Calculated band gap and effective electron mass of crystals that contain mercury

For 16 crystals that contain mercury we collect here the band gap and effective electron mass, obtained from calculations with r2SCAN in GPAW. Only the mean atomic mass is not a calculated quantity here. It is determined by the chemical formula.

| crystal | structure | band gap (eV) | mean atomic mass (u) | electron mass (mₑ) |
|---|---|---|---|---|
| Be4HgTe5 | I-4 | 2.167 | 87 | 1.39 |
| Li2HgI4 | I-4 | 2.526 | 103 | 0.50 |
| Sr2HgB2O6 | R-3m | 2.042 | 45 | 0.39 |
| Na2HgS2 | I4/mmm | 1.952 | 62 | 0.37 |
| HgPb3S4 | P3m1 | 1.092 | 119 | 0.22 |
| Zn5HgS6 | P3m1 | 1.431 | 60 | 0.20 |
| Mg3HgTe2S2 | P3m1 | 1.048 | 74 | 0.18 |
| Li2HgSiTeSe3 | Cc | 1.348 | 76 | 0.15 |
| Mg2Hg2SeS3 | P3m1 | 0.967 | 78 | 0.14 |
| Zn7HgTe7Se | Pm | 1.010 | 102 | 0.13 |
| Mg2Zn3Cd2HgTe8 | Cm | 1.410 | 106 | 0.12 |
| MgZnCdHgTe4 | Aem2 | 1.181 | 114 | 0.11 |
| Mg2Cd3Hg3Te8 | P222 | 0.941 | 126 | 0.09 |
| Zn2CdHgTe4 | Cm | 0.854 | 119 | 0.08 |
| MgCdHg2Te4 | Pmm2 | 0.724 | 131 | 0.07 |
| Cd4HgTe5 | I-4 | 0.830 | 129 | 0.07 |

The band gap spans a range from 0.724 eV for MgCdHg2Te4 to 2.526 eV for Li2HgI4. The band gap and the effective electron mass broadly go together: where the band gap is larger, the effective electron mass is usually larger as well.

The tendency breaks down for Mg2Zn3Cd2HgTe8 and Mg3HgTe2S2: Mg2Zn3Cd2HgTe8 has the larger band gap of the two (1.410 eV against 1.048 eV), yet its effective electron mass (0.12 mₑ) is smaller than that of Mg3HgTe2S2 (0.18 mₑ). If we separate out the 6 crystals that contain cadmium, their mean band gap comes to 0.990 eV, while the rest average 1.558 eV.